For 12 films with (001) faces, we worked out the work function and density of states near the Fermi level. The method was LDA, and the program was VASP. The table shows the values. Before these calculations, the structures had been relaxed with a different method, PBE.

```
crystal        crystal structure                    film  work function (eV)  DOS within 0.2 eV of the Fermi level (states/eV per atom)
Na3Ga2Hg(001)                  –  8 Å, Ga at the surface                 3.5                                                        0.8
ZrTi2N3(001)                Immm                  13.9 Å                 3.7                                                        0.4
TiSi2(001)                  Fddd                   6.4 Å                 4.0                                                        0.9
WMo(001)                  P2_1/m                   5.2 Å                 4.4                                                        1.1
Al2Co(001)                  P2/m                  12.7 Å                 4.6                                                        0.6
FeNi(001)                      –  9 Å, Fe at the surface                 4.6                                                        1.2
Te(001)                    Pm-3m                   9.6 Å                 4.7                                                        0.7
Ag(001)                      fcc                   6.2 Å                 4.7                                                        0.4
AlCo(001)                  P2_13                   9.2 Å                 4.8                                                        1.2
AlPt(001)                  P2_13                   4.9 Å                 5.0                                                        0.5
FeB(001)                    Pnma                   8.0 Å                 5.1                                                        0.8
NbPS(001)                   Immm                   6.0 Å                 5.3                                                        0.5
```

We see no clear link between the work function and the density of states near the Fermi level here. The largest work function belongs to NbPS(001), with 5.3 eV. The smallest work function belongs to Na3Ga2Hg(001), with 3.5 eV.